## Mercury-doped crystals and their change in volume per atom, density of states near the Fermi level and distance to the site's neighbours

VASP 6.6.1 calculations with PBEsol supplied the change in volume per atom, density of states near the Fermi level and distance to the site's neighbours of the 11 mercury-doped crystals tabulated below.

```
crystal  crystal structure                      defect  change in volume (%)  DOS within 0.4 eV of the Fermi level (states/eV per atom)  mean distance to neighbours (Å)
Ag2O             CdI2 type  Hg-doped, cell of 27 atoms                  1.07                                                       0.52                            2.331
TiAl6Mo             P4/mmm  Hg-doped, cell of 32 atoms                  1.28                                                       0.40                            2.826
Al2Pt         antifluorite  Hg-doped, cell of 24 atoms                  1.78                                                       0.38                            2.685
Al5Co2            P6_3/mmc  Hg-doped, cell of 28 atoms                  2.42                                                       0.36                            2.649
Zn2Al3                Immm  Hg-doped, cell of 35 atoms                  1.53                                                       0.35                            2.881
AlPd             CsCl type  Hg-doped, cell of 32 atoms                  1.52                                                       0.33                            2.777
Hf2InC            P6_3/mmc  Hg-doped, cell of 32 atoms                 -0.14                                                       0.31                            3.191
Li9Al4                C2/m  Hg-doped, cell of 26 atoms                  0.33                                                       0.29                            2.935
Al4Ag3                 R3m  Hg-doped, cell of 28 atoms                  1.21                                                       0.28                            2.895
AlAuTe2                R3m  Hg-doped, cell of 28 atoms                  0.56                                                       0.18                            2.893
AlGaAsN                R3m  Hg-doped, cell of 28 atoms                  2.28                                                       0.14                            2.509
```

The distance to the site's neighbours and the change in volume per atom mostly move in opposite directions in this table. Compared with Hg-doped Ag2O, Hg-doped Zn2Al3 has a larger distance to the site's neighbours, 2.881 Å against 2.331 Å. Even so, its change in volume per atom of 1.53 % is larger than that of Hg-doped Ag2O, 1.07 %. Hg-doped Hf2InC shows the largest distance to the site's neighbours in the table (3.191 Å), while Hg-doped Ag2O shows the smallest (2.331 Å).